The table below gives the density of states near the Fermi level and work function of 12 films that contain indium. All values were calculated with PBEsol in GPAW. We took the crystal structures from an earlier relaxation with PBE.

```
crystal,crystal structure,film,DOS within 0.2 eV of the Fermi level (states/eV per atom),work function (eV)
Ta4InTe4Se4(001),F-43m,16.8 Å,0.41,4.68
InAs(001),–,"14 Å, As at the surface",0.64,4.67
InAuSb2(11-20),R3m,9.0 Å,0.56,4.58
In2Sb(110),–,"15 Å, Sb at the surface",0.57,4.53
InNi2Sb(100),Pmn2_1,7.6 Å,0.49,4.47
In5Bi3Sb2(100),–,"12 Å, Sb at the surface",0.44,4.33
In3BiSb2(100),–,"7 Å, Sb at the surface",0.59,4.17
InBi(100),P4/nmm,7.5 Å,0.57,4.05
BeAlInNi3(010),–,"12 Å, In at the surface",0.54,4.05
Zr2AlInC2N2(110),–,"9 Å, Al at the surface",0.23,4.02
In2Au(100),P4/nmm,7.1 Å,0.42,3.96
Na3Y3Zn2InAg3(110),–,"8 Å, Zn at the surface",0.85,3.21
```

Sorting the crystals by density of states near the Fermi level does not bring the work function into any recognisable order.